The values of formation energy, mean nearest-neighbour distance and maximum zone-centre phonon frequency without LO shift shown here for 9 crystals that contain antimony were obtained from calculations with SevenNet-l3i5, run in SevenNet 0.13.0. The mean atomic mass is not a result of the calculations, but follows directly from the chemical formula.

```json
[
  {"crystal": "ZrCrSb2 (P-3m1)", "formation energy (eV/atom)": -0.3123, "mean atomic mass (u)": 97, "mean nearest-neighbour distance (Å)": 2.78, "max. phonon at Γ, no LO shift (cm⁻¹)": 197.4},
  {"crystal": "CuSbTe2 (R3m)", "formation energy (eV/atom)": 0.0169, "mean atomic mass (u)": 110, "mean nearest-neighbour distance (Å)": 2.69, "max. phonon at Γ, no LO shift (cm⁻¹)": 184.0},
  {"crystal": "CsHfSb (P4/nmm)", "formation energy (eV/atom)": -0.3910, "mean atomic mass (u)": 144, "mean nearest-neighbour distance (Å)": 3.19, "max. phonon at Γ, no LO shift (cm⁻¹)": 166.6},
  {"crystal": "ScGeSbS4 (I-4m2)", "formation energy (eV/atom)": -0.7459, "mean atomic mass (u)": 53, "mean nearest-neighbour distance (Å)": 2.62, "max. phonon at Γ, no LO shift (cm⁻¹)": 269.6},
  {"crystal": "InBSbP (Pmm2)", "formation energy (eV/atom)": 0.0405, "mean atomic mass (u)": 70, "mean nearest-neighbour distance (Å)": 2.20, "max. phonon at Γ, no LO shift (cm⁻¹)": 704.2},
  {"crystal": "BiSbN2Cl2 (Cmmm)", "formation energy (eV/atom)": 0.1475, "mean atomic mass (u)": 72, "mean nearest-neighbour distance (Å)": 2.31, "max. phonon at Γ, no LO shift (cm⁻¹)": 731.0},
  {"crystal": "Na2AgSbBr6 (Fm-3m)", "formation energy (eV/atom)": -0.8881, "mean atomic mass (u)": 76, "mean nearest-neighbour distance (Å)": 3.03, "max. phonon at Γ, no LO shift (cm⁻¹)": 170.7},
  {"crystal": "GaInSb2 (P-4m2)", "formation energy (eV/atom)": -0.1229, "mean atomic mass (u)": 107, "mean nearest-neighbour distance (Å)": 2.75, "max. phonon at Γ, no LO shift (cm⁻¹)": 177.7},
  {"crystal": "AlInSbN (R3m)", "formation energy (eV/atom)": 0.0068, "mean atomic mass (u)": 69, "mean nearest-neighbour distance (Å)": 2.17, "max. phonon at Γ, no LO shift (cm⁻¹)": 600.7}
]
```

Of all the entries, BiSbN2Cl2 reaches the highest maximum zone-centre phonon frequency without LO shift and CsHfSb the lowest, with 731.0 cm⁻¹ and 166.6 cm⁻¹ respectively. On the whole, maximum zone-centre phonon frequency without LO shift and mean nearest-neighbour distance move in opposite directions here: where the maximum zone-centre phonon frequency without LO shift is higher, the mean nearest-neighbour distance is mostly smaller. A departure from this pattern is seen for BiSbN2Cl2 and AlInSbN. Their maximum zone-centre phonon frequencies without LO shift are 731.0 cm⁻¹ and 600.7 cm⁻¹, so BiSbN2Cl2 has the higher maximum zone-centre phonon frequency without LO shift, but the mean nearest-neighbour distances are 2.31 Å and 2.17 Å, so the mean nearest-neighbour distance of BiSbN2Cl2 is larger.